This table holds 8 films with (10-10) faces that contain antimony. Each row gives the minimum direct gap and mean nearest-neighbour distance, calculated with PBE in VASP.

| crystal | crystal structure | film | minimum direct gap (eV) | mean nearest-neighbour distance (Å) |
|---|---|---|---|---|
| AlSb(10-10) | wurtzite | 3.8 Å | 2.04 | 2.6551 |
| Al3Ga2InSb6(10-10) | P31m | 13.3 Å | 0.96 | 2.6896 |
| Al3Ga3Sb3As2P(10-10) | P31m | 6.3 Å | 0.82 | 2.4985 |
| LiZnSb(10-10) | P6_3mc | 15.5 Å | 0.63 | 2.6748 |
| GaSb(10-10) | wurtzite | 11.4 Å | 0.60 | 2.6608 |
| InSb(10-10) | wurtzite | 12.2 Å | 0.48 | 2.8440 |
| Na3Sb(10-10) | P6_3/mmc | 4.6 Å | 0.37 | 2.8692 |
| In2SbAs(10-10) | – | 8 Å, Sb at the surface | 0.28 | 2.7080 |

Crystals with a larger minimum direct gap mostly have a smaller mean nearest-neighbour distance. An exception is Al3Ga2InSb6(10-10) against GaSb(10-10): Al3Ga2InSb6(10-10) has the larger minimum direct gap of the two (0.96 eV against 0.60 eV), yet its mean nearest-neighbour distance of 2.6896 Å is larger than that of GaSb(10-10) (2.6608 Å). The mean nearest-neighbour distance ranges from 2.4985 Å for Al3Ga3Sb3As2P(10-10) to 2.8692 Å for Na3Sb(10-10).